## Computed surface energy and mean nearest-neighbour distance for films with (010) faces that contain germanium

This memo reports the surface energy and mean nearest-neighbour distance of 9 films with (010) faces that contain germanium. All values were calculated with CHGNet 0.3.0 using the chgnet package.

| crystal | crystal structure | film | surface energy (J/m²) | mean nearest-neighbour distance (Å) |
|---|---|---|---|---|
| Si2GeN4(010) | P2_1/m | 7.4 Å | 1.90 | 1.72 |
| Si4GeC3(010) | Cm | 6.4 Å | 1.16 | 1.91 |
| CoNiGe2(010) | Pmn2_1 | 15.8 Å | 1.30 | 2.35 |
| PtIrSiGe(010) | P2_1/m | 3.6 Å | 0.92 | 2.39 |
| NiPtGe2(010) | Pmn2_1 | 11.2 Å | 0.92 | 2.44 |
| PdGe(010) | Pnma | 3.6 Å | 0.87 | 2.47 |
| TiSiGe(010) | Fdd2 | 6.4 Å | 0.89 | 2.63 |
| Ge2TeSe(010) | Cm | 8.1 Å | 0.13 | 2.69 |
| HfGe2(010) | Cmcm | 22.1 Å | 0.65 | 2.70 |

At 2.70 Å, the mean nearest-neighbour distance of HfGe2(010) is the largest in this set. That of Si2GeN4(010), at 1.72 Å, is the smallest. The mean nearest-neighbour distance tends to decrease as the surface energy increases. Crystals whose surface energy is higher mostly show a smaller mean nearest-neighbour distance. The tendency is not followed by CoNiGe2(010) and Si4GeC3(010). Here CoNiGe2(010) has the higher surface energy, 1.30 J/m² compared with 1.16 J/m², while its mean nearest-neighbour distance of 2.35 Å is larger than the value of 1.91 Å for Si4GeC3(010).